**The mean nearest-neighbour distance and effective hole mass of some crystals that contain aluminium**

We calculated the mean nearest-neighbour distance and effective hole mass of 11 crystals that contain aluminium with OFR2. The calculations were run in VASP. The results are in the table. The column with the mean atomic mass needs no calculation. The formula is enough to find it.

```
crystal,structure,mean nearest-neighbour distance (Å),mean atomic mass (u),hole mass (mₑ)
AlCdPS,R3m,2.3632,50.6,0.362
HfAlAu,half-Heusler,2.6880,134.1,1.033
Al2GaCd3As3Se3,Cm,2.4773,76.9,0.196
AlGaAg2O4,P-6m2,1.9908,47.1,1.212
LaLuAl2O6,P4/mmm,2.0068,46.4,0.827
Na2AlGaS4,I-4,2.3793,33.9,0.736
LuYAl2O6,P4/mmm,1.9838,41.4,0.736
AlGaAu2S4,I-4,2.3248,77.4,0.322
ZrAlAu,half-Heusler,2.7090,105.1,0.299
TiAlAu,half-Heusler,2.6145,90.6,1.737
AlCd2AgSe4,I-42m,2.4844,84.4,0.372
```

In this table, the mean nearest-neighbour distance and the effective hole mass do not seem to be related. For mean nearest-neighbour distance, HfAlAu and ZrAlAu are almost equal (2.6880 Å and 2.7090 Å). For effective hole mass, they are clearly apart (1.033 mₑ and 0.299 mₑ).